The table lists maximum zone-centre phonon frequency without LO shift and formation energy for 6 crystals of two elements, calculated with MACE-MPA-0 in MACE. Mean atomic mass is taken from the formula alone.

```
crystal	structure	max. phonon at Γ, no LO shift (cm⁻¹)	formation energy (eV/atom)	mean atomic mass (u)
ZnTe	wurtzite	166.75	-0.497	96.5
Ta3Te2	Aem2	196.56	-0.197	159.6
V2W	cubic Laves	229.86	-0.046	95.2
Ag4Pd	Ccce	175.82	0.209	107.6
Ni3Pd	Imm2	266.56	0.070	70.6
NbP	rock salt	256.52	-0.594	61.9
```

Of all entries, Ni3Pd has the highest maximum zone-centre phonon frequency without LO shift, 266.56 cm⁻¹, and ZnTe the lowest maximum zone-centre phonon frequency without LO shift, 166.75 cm⁻¹. On the whole, maximum zone-centre phonon frequency without LO shift runs against mean atomic mass: the higher the mean atomic mass, the lower the maximum zone-centre phonon frequency without LO shift, with exceptions. One exception: the mean atomic mass of Ta3Te2 is higher than that of ZnTe, 159.6 u against 96.5 u, yet its maximum zone-centre phonon frequency without LO shift, 196.56 cm⁻¹, is higher than 166.75 cm⁻¹. ZnTe and V2W have nearly equal mean atomic mass (96.5 u, 95.2 u) but clearly different maximum zone-centre phonon frequency without LO shift (166.75 cm⁻¹, 229.86 cm⁻¹).